For 13 point defects in crystals that contain hafnium, maximum atomic spin moment and maximum gap near the Fermi level were computed with HSE06@PBE, using GPAW 26.7.0, and are collected below. Before these calculations, all crystal structures had been relaxed with r2SCAN.

| crystal | crystal structure | defect | max. spin moment of an atom (μB) | max. gap near the Fermi level (eV) |
|---|---|---|---|---|
| Mg2Hf3O8 | P6_3mc | Hf vacancy, cell of 25 atoms | 0.39 | 3.584 |
| HfGe3O8 | Cmmm | 6.25% N | 0.32 | 3.467 |
| HfO2 | P4_2/nmc | N-doped, cell of 24 atoms | 0.23 | 3.441 |
| ZrHfGe2O8 | I-4 | Ge vacancy (site 1 of 2), cell of 23 atoms | 0.45 | 3.387 |
| Zr3HfO8 | Pmm2 | 6.25% N | 0.27 | 2.856 |
| SrHfO3 | Cmcm | 4.17% N | 0.25 | 2.735 |
| HfSnO4 | Pmn2_1 | 6.25% N | 0.28 | 2.367 |
| ZrHfO4 | I4_1/a | 12.5% N | 0.27 | 2.142 |
| HfS2 | I-42d | 25% Al | 0.24 | 1.935 |
| HfSF2 | P4/mmm | F vacancy, cell of 31 atoms | 0.17 | 1.433 |
| HfSi5N8 | I-4 | N vacancy (next to 2 Si), cell of 27 atoms | 0.12 | 1.282 |
| HfSiC2 | R3m | La-doped, cell of 28 atoms | 0.21 | 1.196 |
| HfSi2Ge2SnN8 | P1 | Ge vacancy (site 1 of 2), cell of 27 atoms | 0.23 | 1.051 |

Range of maximum atomic spin moment: from 0.12 μB for the N vacancy in HfSi5N8 up to 0.45 μB for the Ge vacancy in ZrHfGe2O8. As a rule, though with exceptions, the maximum gap near the Fermi level is larger in crystals whose maximum atomic spin moment is larger. Not every pair follows the tendency. The maximum atomic spin moment of HfSnO4 with 6.25% N is larger than that of N-doped HfO2 (0.28 μB versus 0.23 μB), while its maximum gap near the Fermi level of 2.367 eV is smaller than the 3.441 eV of N-doped HfO2. The 8 crystals that contain oxygen have a mean maximum atomic spin moment of 0.31 μB, against 0.19 μB for the rest.